Mean nearest-neighbour distance and density of states near the Fermi level of films with (001) faces

Here you will find calculated values of the mean nearest-neighbour distance and density of states near the Fermi level for 11 films with (001) faces. The calculations were done with PBEsol in VASP.

```
crystal	crystal structure	film	mean nearest-neighbour distance (Å)	DOS within 0.2 eV of the Fermi level (states/eV per atom)
Pt(001)	fcc	17.6 Å	2.75	1.856
NiPt3Ru(001)	–	14 Å, Ni at the surface	2.55	1.327
CoWMo(001)	–	13 Å, Co at the surface	2.51	1.196
FeB(001)	Cmcm	7.4 Å	1.93	0.801
TiWSi(001)	–	7 Å, W at the surface	2.56	0.710
CoP(001)	Pnma	5.5 Å	2.18	0.681
IrO2(001)	–	10 Å, Ir at the surface	1.93	0.681
CuAg(001)	C2/m	4.3 Å	2.56	0.331
AlAu2(001)	I4/mmm	17.4 Å	2.72	0.265
ScBi(001)	rock salt	11.9 Å	2.93	0.205
HfC(001)	rock salt	13.8 Å	2.26	0.128
```

The density of states near the Fermi level ranges from 0.128 states/eV per atom for HfC(001) to 1.856 states/eV per atom for Pt(001). Comparing the density of states near the Fermi level with the mean nearest-neighbour distance across the table, no clear pattern appears.